**Table of maximum atomic spin moment and gap between filled and empty levels, point defects in crystals that contain nitrogen**

Below are 18 point defects in crystals that contain nitrogen. For each, maximum atomic spin moment and gap between filled and empty levels were calculated with PBE+D3(BJ), using SIESTA 5.4.2. Before these calculations, the structures had been relaxed with PBEsol.

| crystal | crystal structure | defect | max. spin moment of an atom (μB) | gap between filled and empty levels (eV) |
|---|---|---|---|---|
| Si3Ge2SnN8 | Pm | Si vacancy (site 3 of 3), cell of 27 atoms | 0.981 | 0.000 |
| Si3N4 | P6_3/m | Si vacancy, cell of 27 atoms | 0.816 | 0.000 |
| SiGe5N8 | Cc | C-doped, cell of 28 atoms | 0.785 | 1.107 |
| GaInN2 | P3m1 | In vacancy (site 2 of 3), cell of 35 atoms | 0.697 | 0.028 |
| LiH2N | I-4 | 25% C | 0.669 | 1.247 |
| Si5GeN8 | I-4 | C-doped, cell of 28 atoms | 0.646 | 0.922 |
| InN | zinc blende | In vacancy, cell of 31 atoms | 0.644 | 0.000 |
| AlGa2N3 | Cm | Ga vacancy (site 4 of 4), cell of 23 atoms | 0.627 | 0.000 |
| Ge2SiN4 | Pm | C-doped, cell of 28 atoms | 0.590 | 0.665 |
| AlGa5N6 | Cm | Ga vacancy (site 2 of 5), cell of 35 atoms | 0.550 | 0.226 |
| Si2GeN4 | Pm | C-doped, cell of 28 atoms | 0.540 | 0.580 |
| Si2Ge3SnN8 | Imm2 | B-doped, cell of 28 atoms | 0.400 | 0.000 |
| GaAl3N4 | P-43m | Si-doped, cell of 32 atoms | 0.361 | 0.000 |
| AlBN2 | P3m1 | N vacancy (next to 1 B), cell of 35 atoms | 0.342 | 0.687 |
| Ga2AsN | P-4m2 | N interstitial, cell of 33 atoms | 0.296 | 0.000 |
| AlN | wurtzite | Ge-doped, −0.5% biaxial strain in the (0001) plane, cell of 36 atoms | 0.203 | 0.000 |
| AlB2N3 | I-4m2 | Cd-doped, cell of 30 atoms | 0.142 | 0.000 |
| GaNO4 | I-4 | Cd-doped, cell of 24 atoms | 0.127 | 0.090 |

In this table, the gap between filled and empty levels does not follow the maximum atomic spin moment in any clear way. The Si vacancy in Si3Ge2SnN8 has the largest maximum atomic spin moment in the table, 0.981 μB. The smallest maximum atomic spin moment belongs to Cd-doped GaNO4, with 0.127 μB.